### Point defects in crystals that contain tellurium: maximum gap near the Fermi level, maximum shift of a host atom and defect formation energy

Below you will find 7 point defects in crystals that contain tellurium. Their maximum gap near the Fermi level, maximum shift of a host atom and defect formation energy were computed with PBE+D3(BJ) in the unnamed plane-wave code.

| crystal | crystal structure | defect | max. gap near the Fermi level (eV) | max. shift of a host atom (Å) | defect formation energy (eV) |
|---|---|---|---|---|---|
| Ga2TeSe | P-6m2 | Se interstitial, cell of 33 atoms | 0.411 | 2.038 | 1.6 |
| GaIn3Te2Se2 | P3m1 | Ga interstitial, cell of 33 atoms | 0.328 | 0.188 | 1.0 |
| BiSbTe2Se | P1 | Se vacancy (next to 2 Bi and 1 Sb), cell of 29 atoms | 0.328 | 0.386 | 1.6 |
| Bi2Sb4Te9 | Cm | Te vacancy (site 1 of 9), cell of 29 atoms | 0.233 | 0.426 | 1.5 |
| Bi4Te3Se3 | Pm | Bi vacancy (site 3 of 8), cell of 39 atoms | 0.230 | 0.916 | 2.7 |
| Bi4Te2Se | R-3m | Bi-on-Te antisite, cell of 28 atoms | 0.205 | 0.107 | 0.6 |
| BiSb3Te5Se | Cm | Sb-on-Te antisite (site 2 of 5), cell of 30 atoms | 0.205 | 0.098 | 0.7 |

Crystals with a higher defect formation energy tend to have a larger maximum shift of a host atom as well, though not in every case. Not every pair follows this. For the Se vacancy in BiSbTe2Se the defect formation energy is 1.6 eV and the maximum shift of a host atom is 0.386 Å. For the Te vacancy in Bi2Sb4Te9 they are 1.5 eV and 0.426 Å. So the higher defect formation energy here comes with the smaller maximum shift of a host atom. Among these crystals, the Bi vacancy in Bi4Te3Se3 has the highest defect formation energy (2.7 eV) and the Bi-on-Te antisite in Bi4Te2Se the lowest (0.6 eV).